Below, the table shows the density, shear modulus and transverse speed of sound of 19 crystals that contain antimony, as we calculate them with MACE-MPA-0 in MACE 0.3.16.

```
crystal              density (g/cm³)  shear modulus (GPa)  transverse speed of sound (km/s)
Sr2Pd4SbAs2P (P4mm)              7.3                   26                               1.9
TaNb2Sb (Ama2)                  10.9                   89                               2.9
Al5SbAs5P (Cm)                   3.9                   22                               2.4
B8Sb4As3P (I-4m2)                5.5                   54                               3.1
SrSbNO2 (I4/mcm)                 6.2                   85                               3.7
Ca3SbN (Pm-3m)                   3.7                   44                               3.5
In3Au3Sb2 (Pmm2)                 9.3                    8                               0.9
Pt4SbAs7 (R3)                   10.4                   63                               2.5
Al2In2Sb3N (Cmm2)                5.2                   16                               1.7
GaIn2Sb3 (P3m1)                  5.4                   19                               1.9
Ga3InSb4 (P-43m)                 5.4                   23                               2.1
MnCo2Sb (Heusler)                9.1                   56                               2.5
Al2In2Sb3As (Cmm2)               4.8                   21                               2.1
In3SbAsP (Pm)                    5.2                   20                               1.9
Ga5SbAs2N2 (P1)                  5.6                   29                               2.3
Cu6Ag6Sn3Sb (Pmm2)               9.1                   18                               1.4
Sr2GaSbO6 (P4/mmm)               6.0                   86                               3.8
PbSb2O6 (R-3m)                   7.4                   61                               2.9
Zr6ZnSb2 (P-62m)                 7.3                   50                               2.6
```

Sr2GaSbO6 has the highest transverse speed of sound in the table (3.8 km/s), and In3Au3Sb2 has the lowest transverse speed of sound (0.9 km/s). Crystals with a higher shear modulus tend to have a higher transverse speed of sound as well.

The trend breaks for Pt4SbAs7 and Ca3SbN. Although the shear modulus of Pt4SbAs7 is higher (63 GPa, compared with 44 GPa for Ca3SbN), the transverse speed of sound of Pt4SbAs7 is lower (2.5 km/s, compared with 3.5 km/s). Sr2Pd4SbAs2P and Al2In2Sb3As also break the trend. The shear modulus of Sr2Pd4SbAs2P is higher (26 GPa versus 21 GPa), yet Sr2Pd4SbAs2P has a lower transverse speed of sound, 1.9 km/s against 2.1 km/s. Taking the 3 crystals that contain oxygen as one group, we obtain a mean transverse speed of sound of 3.5 km/s. The other crystals give 2.2 km/s.